# Computed maximum gap near the Fermi level and defect formation energy across point defects in crystals that contain gallium

Below are the maximum gap near the Fermi level and defect formation energy for 9 point defects in crystals that contain gallium, calculated with PBE as implemented in Quantum ESPRESSO.

| crystal | crystal structure | defect | max. gap near the Fermi level (eV) | defect formation energy (eV) |
|---|---|---|---|---|
| GaInO3 | R-3 | H interstitial, cell of 41 atoms | 1.4 | 0.84 |
| GaP | zinc blende | P vacancy, cell of 31 atoms | 1.0 | 3.52 |
| Al2GaBN4 | Fmm2 | B-on-Ga antisite, cell of 32 atoms | 2.3 | -0.58 |
| Al2Ga2BP5 | R3m | P-on-Ga antisite (site 2 of 2), cell of 30 atoms | 0.7 | 2.55 |
| Al3Ga2InN6 | P3m1 | N vacancy (site 4 of 6), cell of 35 atoms | 1.0 | 2.86 |
| Ga3InO6 | Cm | Ga vacancy (site 3 of 3), cell of 29 atoms | 1.4 | 9.22 |
| Al2GaInN4 | P-42m | In-on-Al antisite, cell of 32 atoms | 1.5 | 3.10 |
| Sc2GaInO6 | R3 | O vacancy (site 2 of 2), cell of 39 atoms | 2.2 | 4.19 |
| ScGa3O6 | R3 | Ga vacancy (site 3 of 3), cell of 39 atoms | 2.8 | 9.01 |

The Ga vacancy in ScGa3O6 has the largest maximum gap near the Fermi level in the table at 2.8 eV, while the P-on-Ga antisite in Al2Ga2BP5 has the smallest at 0.7 eV. There is no obvious connection between the defect formation energy and the maximum gap near the Fermi level across these crystals. Averaged over the 4 entries that contain oxygen, the maximum gap near the Fermi level is 1.9 eV, while the remaining crystals average 1.3 eV.